## Mean nearest-neighbour distance and elastic constant C44 across crystals of space group F-43m that contain platinum

Using MACE with MACE-MPA-0, we calculated the mean nearest-neighbour distance and elastic constant C44 of 11 crystals of space group F-43m that contain platinum. The table summarises these values.

```
crystal   mean nearest-neighbour distance (Å)  C44 (GPa)
Fe2PtSi                                  2.56       66.4
Mn2CuPt                                  2.61      100.3
MnGaFePt                                 2.62      106.2
Mn2PdPt                                  2.69       71.3
NbAlCuPt                                 2.70       70.3
MnGaAgPt                                 2.73       64.2
LiAlPtSn                                 2.78       15.8
CoAuPtSn                                 2.79       21.4
CuAgPtSn                                 2.80       32.3
LiAgPtSn                                 2.82       45.8
AuPdPtSn                                 2.84       51.1
```

There is a general tendency for the mean nearest-neighbour distance to be smaller in crystals whose elastic constant C44 is higher. Compare AuPdPtSn with LiAlPtSn. Although the elastic constant C44 of AuPdPtSn (51.1 GPa) is higher than that of LiAlPtSn (15.8 GPa), the mean nearest-neighbour distance of AuPdPtSn (2.84 Å) is larger than that of LiAlPtSn (2.78 Å). A similar case involves MnGaFePt and Fe2PtSi. Comparing the two, MnGaFePt has the higher elastic constant C44 at 106.2 GPa, whereas Fe2PtSi has 66.4 GPa. Even so, the mean nearest-neighbour distance of MnGaFePt is larger than that of Fe2PtSi, 2.62 Å against 2.56 Å. AuPdPtSn has the largest mean nearest-neighbour distance of the table, 2.84 Å. At the other end is Fe2PtSi, with 2.56 Å.